Below you'll find density of states near the Fermi level, change in volume per atom and distance to the site's neighbours of 6 oxygen-doped crystals that contain carbon, as calculated with HSE06 in the unnamed plane-wave code.

```
crystal	crystal structure	defect	DOS within 0.4 eV of the Fermi level (states/eV per atom)	change in volume (%)	mean distance to neighbours (Å)
Y3SnC	Pm-3m	O-doped, cell of 35 atoms	0.4	-1.095	2.4459
YC2	I4/mmm	O-doped, cell of 24 atoms	0.2	0.289	1.4257
Ti2AlC	P6_3/mmc	O-doped, cell of 32 atoms	0.3	-1.022	2.0994
Sc2C	CdI2 type	O-doped, cell of 27 atoms	0.6	-2.048	2.2882
B13C2	R-3m	O-doped, cell of 60 atoms	0.1	0.441	1.8815
Hf8CN4	R-3m	O-doped, cell of 26 atoms	0.4	-0.065	2.2784
```

O-doped B13C2 has the largest change in volume per atom here (0.441 %), and O-doped Sc2C the smallest (-2.048 %). In general, a larger change in volume per atom goes with a lower density of states near the Fermi level in this table. Against the tendency, O-doped Hf8CN4 and O-doped Ti2AlC stand the other way round in density of states near the Fermi level: O-doped Hf8CN4 has the larger change in volume per atom (-0.065 % vs. -1.022 %), but a density of states near the Fermi level of 0.4 states/eV per atom, which is higher than 0.3 states/eV per atom.